The table lists the calculated Poisson's ratio, mean nearest-neighbour distance and density of 20 crystals that contain sulfur, obtained with PET-OMat-S+D3(BJ) in UPET. Mean atomic masses derive from the formulas, not from the calculations.

| crystal | Poisson's ratio | mean nearest-neighbour distance (Å) | density (g/cm³) | mean atomic mass (u) |
|---|---|---|---|---|
| MgS (wurtzite) | 0.3747 | 2.4340 | 2.105 | 28.2 |
| SiS2 (Ibam) | 0.2264 | 2.1395 | 2.146 | 30.7 |
| Al6Se5S (Cm) | 0.2455 | 2.4189 | 3.397 | 49.1 |
| Y4MgZnS8 (F-43m) | 0.3359 | 2.5036 | 3.531 | 50.1 |
| ScZnCdCuS4 (I-4) | 0.3958 | 2.3526 | 4.049 | 51.8 |
| SbAsS3 (C2/m) | 0.2944 | 2.3932 | 4.298 | 58.6 |
| Sc4Te3S3 (Cm) | 0.2516 | 2.6679 | 4.499 | 65.9 |
| BiSb2AsS6 (Cm) | 0.2941 | 2.4854 | 5.073 | 72.0 |
| ZrSnSe2S2 (Pm) | 0.2753 | 2.5985 | 5.006 | 72.0 |
| In4SeC2S (I-4) | 0.2988 | 2.3037 | 5.774 | 74.3 |
| SnSeS (P-3m1) | 0.2512 | 2.6448 | 5.281 | 76.6 |
| HfSnSeS3 (C2/m) | 0.2641 | 2.5693 | 5.690 | 78.7 |
| WMoSe2S2 (P-6m2) | 0.2403 | 2.4685 | 7.454 | 83.6 |
| Cd5TeSeS3 (Imm2) | 0.3721 | 2.5975 | 5.199 | 86.5 |
| Hf2Sn2Se5S3 (Cm) | 0.2548 | 2.6205 | 6.230 | 90.5 |
| Bi4SeS3Cl4 (Pm) | 0.3360 | 2.7441 | 6.149 | 96.1 |
| W3MoTe2Se3S3 (Pm) | 0.2466 | 2.4914 | 8.437 | 103.0 |
| Hf2Se3S (P3m1) | 0.2160 | 2.6250 | 7.341 | 104.3 |
| Bi2Se2S (R-3m) | 0.2812 | 2.8752 | 7.398 | 121.6 |
| Hg6TeS5 (C2) | 0.3848 | 2.5812 | 7.551 | 124.3 |

Across the table, density does not follow Poisson's ratio in any evident way.